The table below lists the distance to the site's neighbours, substitution energy and change in volume per atom of 8 zinc-doped crystals, as calculated with PET-MAD-S 1.6 in UPET.

| crystal | crystal structure | defect | mean distance to neighbours (Å) | substitution energy (eV) | change in volume (%) |
|---|---|---|---|---|---|
| Cu3SbTe4 | I-42m | Zn-doped, cell of 32 atoms | 2.6471 | -0.62 | 1.183 |
| Ni3Pd3Si2Ge | P-6 | Zn-doped, cell of 27 atoms | 2.5355 | 0.71 | 0.262 |
| Cu4Pd | P4_2/m | Zn-doped, cell of 40 atoms | 2.6144 | -0.72 | 0.301 |
| TaAl5CuW | P4/mmm | Zn-doped, cell of 32 atoms | 2.7587 | -0.58 | 0.297 |
| IrO2 | rutile | Zn-doped, cell of 24 atoms | 2.0305 | -0.44 | 0.057 |
| PdPt | R-3m | Zn-doped, cell of 32 atoms | 2.7401 | -1.62 | -0.467 |
| GaInAs2 | P3m1 | Zn-doped, −1.5% biaxial strain in the (0001) plane, cell of 36 atoms | 2.4800 | 0.43 | -0.106 |
| ThRhSi3 | I4mm | Zn-doped, cell of 25 atoms | 2.5411 | 0.07 | 0.392 |

On the whole, a higher substitution energy is accompanied by a smaller distance to the site's neighbours, though some exceptions occur. The trend does not hold for Zn-doped Ni3Pd3Si2Ge and Zn-doped IrO2: although Zn-doped Ni3Pd3Si2Ge has the higher substitution energy of the two (0.71 eV against -0.44 eV), its distance to the site's neighbours of 2.5355 Å is larger than the 2.0305 Å of Zn-doped IrO2. Of the crystals listed, Zn-doped TaAl5CuW has the largest distance to the site's neighbours (2.7587 Å), while Zn-doped IrO2 has the smallest distance to the site's neighbours (2.0305 Å). A mean distance to the site's neighbours of 2.6734 Å is obtained for the 3 crystals that contain copper, and one of 2.4654 Å for the rest. The defects are neutral, and their energies are given for atoms exchanged with the pure elements.